## Table: maximum shift of a host atom, defect formation energy and outward shift of the neighbours of point defects in crystals that contain palladium

This table collects calculated maximum shift of a host atom, defect formation energy and outward shift of the neighbours for 11 point defects in crystals that contain palladium. The calculations used PBE and were carried out in VASP 6.6.1.

| crystal | crystal structure | defect | max. shift of a host atom (Å) | defect formation energy (eV) | mean outward shift of neighbours (Å) |
|---|---|---|---|---|---|
| CuPdIr2B2 | Cc | Cu-on-B antisite (next to 1 Cu, 4 Ir and 2 Pd), cell of 24 atoms | 0.32 | 3.39 | 0.154 |
| InPd5P | P4/mmm | Pd-on-P antisite, cell of 28 atoms | 0.13 | 3.90 | 0.135 |
| NaPd3O4 | Pm-3n | Na-on-Pd antisite, cell of 32 atoms | 0.13 | −0.30 | 0.128 |
| MgPd3 | I4/mmm | Pd-on-Mg antisite, cell of 32 atoms | 0.02 | −0.17 | −0.005 |
| Pd3Sn | Cu3Au type | Sn vacancy, cell of 31 atoms | 0.01 | 3.42 | −0.012 |
| MnPdAs | P-62m | Pd-on-As antisite (next to 6 Mn and 3 Pd), cell of 27 atoms | 0.87 | 0.43 | −0.015 |
| Au2PdPt | P2/m | Pt-on-Au antisite (next to 6 Au, 4 Pd and 2 Pt), cell of 32 atoms | 0.04 | 0.33 | −0.016 |
| Pd6Si2Ge | P-6 | Si-on-Pd antisite (11-fold site), cell of 27 atoms | 0.45 | 1.94 | −0.030 |
| Pd3Pt | Cu3Au type | Pt vacancy, cell of 31 atoms | 0.04 | 1.31 | −0.038 |
| PdPt | P4/mmm | Pt vacancy, −0.75% biaxial strain in the (001) plane, cell of 31 atoms | 0.06 | 1.27 | −0.044 |
| InAuPd3Sn | P3m1 | In vacancy, cell of 35 atoms | 0.47 | 1.66 | −0.048 |

At 3.90 eV, the defect formation energy of the Pd-on-P antisite in InPd5P is the highest in the set. The defect formation energy of the Na-on-Pd antisite in NaPd3O4, −0.30 eV, is the lowest. In this set, the defect formation energy does not follow the outward shift of the neighbours in any clear way.

The energies refer to neutral defects and to exchange of atoms with the pure elements.